I calculated the maximum zone-centre phonon frequency without LO shift, minimum optical phonon frequency and lattice parameter a of 6 crystals of space group Pm-3m that contain phosphorus with PET-OMat-S in UPET 0.3.1, and the table below lists the results.

| crystal | max. phonon at Γ, no LO shift (cm⁻¹) | min. optical phonon at Γ (cm⁻¹) | a (Å) |
|---|---|---|---|
| Sr3PCl3 | 216.47 | 60.6 | 6.05 |
| Ca3PCl3 | 261.67 | 65.0 | 5.71 |
| YP6 | 542.84 | -173.5 | 5.69 |
| Ca3BiP | 344.16 | 31.0 | 5.43 |
| Mg3PCl3 | 320.38 | 86.8 | 5.24 |
| Fe3NiP | 580.01 | -136.6 | 4.13 |

I get the smallest lattice parameter a for Fe3NiP (4.13 Å) and the largest lattice parameter a for Sr3PCl3 (6.05 Å). The lattice parameter a and the maximum zone-centre phonon frequency without LO shift tend to move in opposite directions in this table, although a few rows break the pattern. YP6 and Mg3PCl3 do not fit the trend: lattice parameter a 5.69 Å against 5.24 Å, yet maximum zone-centre phonon frequency without LO shift 542.84 cm⁻¹ against 320.38 cm⁻¹, so the maximum zone-centre phonon frequency without LO shift of YP6 is higher. Ca3PCl3 and YP6 have nearly the same lattice parameter a (5.71 Å and 5.69 Å), but clearly different maximum zone-centre phonon frequencies without LO shift (261.67 cm⁻¹ and 542.84 cm⁻¹). Negative values in this phonon table are imaginary frequencies. If a structure has one, I take it that the structure is not stable as it stands here.